**Crystals that contain potassium: formation energy and band gap**

The following table collects the calculated formation energy and band gap of 10 crystals that contain potassium. The calculations were carried out in CP2K at the PBEsol level. Unlike the other columns, the mean atomic mass is obtained from the formula and not from calculation. Whether each of these crystals can be synthesized is not decided by such calculations, and some are known only as computed structures.

```
crystal    structure  mean atomic mass (u)  formation energy (eV/atom)  band gap (eV)
KLiNb2O6          C2                 32.78                      −2.535           3.55
KSn2Br5       I4/mcm                 84.50                      −1.223           2.18
KSeCN           Pbcm                 36.02                      −0.271           3.43
K2NbBiO6      P4/mmm                 47.61                      −1.800           0.00
KClO4       P4_2/nmc                 23.09                      −0.626           4.98
K2LiF6         P-62m                 22.12                      −1.625           0.00
KSbSO2          P4mm                 44.98                      −0.969           0.00
K3TaNb2O9       P4mm                 41.87                      −2.665           1.42
K4TiCO6           C2                 26.02                      −2.009           3.73
KLaRu2O6        Imm2                 47.61                      −1.723           0.00
```

Of all crystals listed, KSeCN has the highest formation energy (−0.271 eV/atom) and K3TaNb2O9 the lowest (−2.665 eV/atom). Within this table, the band gap and the formation energy show no clear relation. The 3 crystals that contain niobium have a mean formation energy of −2.333 eV/atom. For the remaining crystals the mean is −1.207 eV/atom.